## Table of lattice parameters a for crystals of space group P-6m2 that contain tellurium

Calculations with PBE+D3(BJ) in GPAW were carried out for 14 crystals of space group P-6m2 that contain tellurium, and the resulting lattice parameters a are tabulated below. Mean atomic masses are taken from the chemical formula and are not results of the calculations.

```
crystal    mean atomic mass (u)   a (Å)
CdPbTe2                   143.7  4.5242
InAuTe2                   141.7  4.6762
BiSbTe4                   140.2  4.0459
LaSbTe4                   128.5  4.3721
HfTeSe                    128.4  3.7163
NbSbTe4                   120.8  3.7030
YSbTe4                    120.2  4.2260
TaAlTe4                   119.7  3.7129
TaReTe2S2                 114.4  3.3311
NbReTe2S2                  99.7  3.3355
VReTe2S2                   92.7  3.2568
WSnTeS3                    87.7  3.3035
TiTeSe                     84.8  3.5301
NbWTeS3                    83.4  3.2454
```

InAuTe2 has the largest lattice parameter a of the table, 4.6762 Å, and NbWTeS3 the smallest, 3.2454 Å. A tendency is seen for the mean atomic mass to be higher in crystals whose lattice parameter a is larger. An exception is YSbTe4: its lattice parameter a is larger than that of HfTeSe (4.2260 Å against 3.7163 Å), yet its mean atomic mass is lower (120.2 u against 128.4 u). TiTeSe is also an exception. Although a larger lattice parameter a is recorded for TiTeSe than for TaReTe2S2 (3.5301 Å vs. 3.3311 Å), a lower mean atomic mass is obtained for it (84.8 u vs. 114.4 u). TaReTe2S2 and WSnTeS3 have nearly the same lattice parameter a (3.3311 Å and 3.3035 Å), but their mean atomic mass differs clearly (114.4 u and 87.7 u). Some of these crystals are hypothetical, and calculations of this kind do not show whether all of them can be made.